For this part of the report we calculated the change in volume per atom and distance to the site's neighbours of 9 bismuth-doped crystals using PET-OMAD-S in UPET, and the results are collected in the table.

```
crystal     crystal structure                      defect  change in volume (%)  mean distance to neighbours (Å)
Au5Sb                     R32  Bi-doped, cell of 24 atoms                  0.84                            2.999
Ti2TaNbRu4             P4/mmm  Bi-doped, cell of 32 atoms                  1.16                            2.787
WSiGe                    I4mm  Bi-doped, cell of 27 atoms                  3.70                            2.775
Nb3Pb                   Pm-3n  Bi-doped, cell of 32 atoms                  0.00                            2.967
SnSeS                  I4_1md  Bi-doped, cell of 24 atoms                  1.76                            2.815
LiOsO3                   R-3c  Bi-doped, cell of 40 atoms                  3.13                            2.217
TlAgTe                   Pnma  Bi-doped, cell of 24 atoms                  0.09                            2.891
Si5Ge2SnC4               P3m1  Bi-doped, cell of 36 atoms                  3.66                            2.476
SiGe                     Pmm2  Bi-doped, cell of 32 atoms                  2.39                            2.659
```

Crystals with a larger change in volume per atom mostly have a smaller distance to the site's neighbours. This does not hold for Bi-doped WSiGe and Bi-doped LiOsO3, though: the change in volume per atom of Bi-doped WSiGe is larger (3.70 % compared with 3.13 %), yet its distance to the site's neighbours is larger than that of Bi-doped LiOsO3 (2.775 Å compared with 2.217 Å). Looking at the distance to the site's neighbours, the two ends are Bi-doped Au5Sb (2.999 Å) and Bi-doped LiOsO3 (2.217 Å).